Calculated maximum atomic spin moment and density of states near the Fermi level of point defects in crystals that contain nickel

For 15 point defects in crystals that contain nickel, the maximum atomic spin moment and density of states near the Fermi level are given in the following table. The values were obtained from calculations with PBEsol in Quantum ESPRESSO.

| crystal | crystal structure | defect | max. spin moment of an atom (μB) | DOS within 0.4 eV of the Fermi level (states/eV per atom) |
|---|---|---|---|---|
| Fe3Co4Ni5 | Pm | 10% Au | 2.74 | 0.837 |
| FeNi | P4/mmm | Fe vacancy, −4.5% biaxial strain in the (001) plane, cell of 31 atoms | 2.63 | 0.925 |
| CoNi2 | I4/mmm | Fe-doped, cell of 27 atoms | 2.61 | 1.099 |
| MnNiSb | half-Heusler | Ni vacancy, cell of 23 atoms | 3.60 | 0.351 |
| Fe3NiB4 | Pm | 25% C | 0.70 | 0.689 |
| HfCoNiSi2 | C2/m | Co-on-Hf antisite, cell of 30 atoms | 0.68 | 0.651 |
| CoNi | P4/mmm | 25% Fe | 2.60 | 1.074 |
| Mn2CoNiP2 | P2_1/m | 12.5% Fe | 2.40 | 0.605 |
| Ni | fcc | Ni interstitial, cell of 28 atoms | 0.73 | 1.461 |
| FeNi3 | P4/mmm | 25% Ga, +2.4% biaxial strain in the (001) plane | 2.84 | 0.812 |
| FeNiPt | P3m1 | 11.1% Ga | 2.77 | 0.940 |
| Al3CoNiIr | P4mm | 8.33% Ge | 0.49 | 0.416 |
| Co5Ni4Pd | P3m1 | 25% Fe | 2.40 | 1.114 |
| MnFeNi6 | Fm-3m | Ni-on-Fe antisite, cell of 32 atoms | 3.07 | 0.970 |
| FeCoNi | I4mm | 11.1% Zn | 2.51 | 1.054 |

The highest density of states near the Fermi level in the table is found for the Ni interstitial in Ni (1.461 states/eV per atom), and the lowest density of states near the Fermi level for the Ni vacancy in MnNiSb (0.351 states/eV per atom). A clear link between density of states near the Fermi level and maximum atomic spin moment is not apparent in this set of crystals.